### Effective electron mass and band gap of crystals that contain zinc

The table holds calculated effective electron mass and band gap of 11 crystals that contain zinc. Method: WC. Program: GPAW 26.7.0. The crystal structures were relaxed beforehand with r2SCAN, a different method. The mean atomic mass follows directly from the formula. It was not calculated.

| crystal | structure | mean atomic mass (u) | electron mass (mₑ) | band gap (eV) |
|---|---|---|---|---|
| MgSc4ZnO8 | F-43m | 28.4 | 0.56 | 3.51 |
| ZnGe2O3 | C2/m | 43.1 | 0.96 | 1.83 |
| Sr2ZnN2 | I4/mmm | 53.7 | 0.31 | 0.75 |
| Ta2ZnO6 | P4_2/mnm | 58.1 | 0.91 | 2.80 |
| Sr2ZnP2 | I4/mmm | 60.5 | 0.45 | 0.46 |
| Zn2HgS3 | P3m1 | 71.3 | 0.09 | 0.34 |
| Sr2ZnAs2 | I4/mmm | 78.1 | 0.17 | 0.34 |
| ZnPbS2 | R3m | 84.2 | 0.29 | 0.84 |
| ZnPb2O3 | C2/m | 88.0 | 0.71 | 1.82 |
| Zn4Te3Se | P-4m2 | 90.4 | 0.08 | 0.96 |
| ZnPbTeSe | P3m1 | 119.8 | 0.38 | 0.64 |

A larger band gap mostly goes with a larger effective electron mass. Zn4Te3Se does not follow this. Its band gap is larger than that of Sr2ZnP2, 0.96 eV against 0.46 eV. Yet its effective electron mass is smaller: 0.08 mₑ against 0.45 mₑ.

The band gaps here come from WC. Such band gaps are usually smaller than measured ones.